Below are calculated maximum atomic spin moments for 8 crystals that contain manganese. The calculations used LAK and ran in VASP 6.6.1. The structures themselves were not relaxed here. That was done before, with PBE. The mean atomic mass is not a calculated result. It follows directly from each formula.

| crystal | structure | max. spin moment of an atom (μB) | mean atomic mass (u) |
|---|---|---|---|
| Mn4RhIr3Si4 | Pm | 3.84 | 84.31 |
| Na2V3MnO8 | R3 | 4.37 | 27.27 |
| MnAl9CdMo | P-6m2 | 2.90 | 42.18 |
| SrCaMn2O6 | P4/mmm | 2.83 | 33.36 |
| NbMnP | Pnma | 2.68 | 59.61 |
| MnFeNi9Pt | P3m1 | 3.74 | 69.51 |
| MnSb | NiAs type | 3.71 | 88.35 |
| Mn2AsP | Pmc2_1 | 2.64 | 53.94 |

Does the mean atomic mass follow the maximum atomic spin moment here? Not in any clear way. At the top for maximum atomic spin moment stands Na2V3MnO8, with 4.37 μB. At the bottom stands Mn2AsP, with 2.64 μB.